Here 6 films with (001) faces are set out with their work function and density of states near the Fermi level. None of these figures is measured: each was computed with rev-vdW-DF2 in VASP 6.6.1. All geometries were taken from earlier relaxations with PBE.

| crystal | crystal structure | film | work function (eV) | DOS within 0.2 eV of the Fermi level (states/eV per atom) |
|---|---|---|---|---|
| Nb4N5(001) | I4/m | 8.6 Å | 3.62 | 0.38 |
| NaHg(001) | Cmcm | 10.7 Å | 3.03 | 0.38 |
| HfN(001) | rock salt | 4.5 Å | 3.22 | 0.49 |
| VO2(001) | P4_2/mnm | 5.7 Å | 5.12 | 0.51 |
| AuSn4(001) | Ccce | 13.3 Å | 4.43 | 0.58 |
| VPt2(001) | – | 13 Å, Pt at the surface | 5.51 | 1.16 |

As a general tendency, where the work function is larger, the density of states near the Fermi level is higher too. This does not hold for every pair. Although the work function of Nb4N5(001) (3.62 eV) is larger than that of HfN(001) (3.22 eV), the density of states near the Fermi level of Nb4N5(001) is lower: 0.38 states/eV per atom against 0.49 states/eV per atom.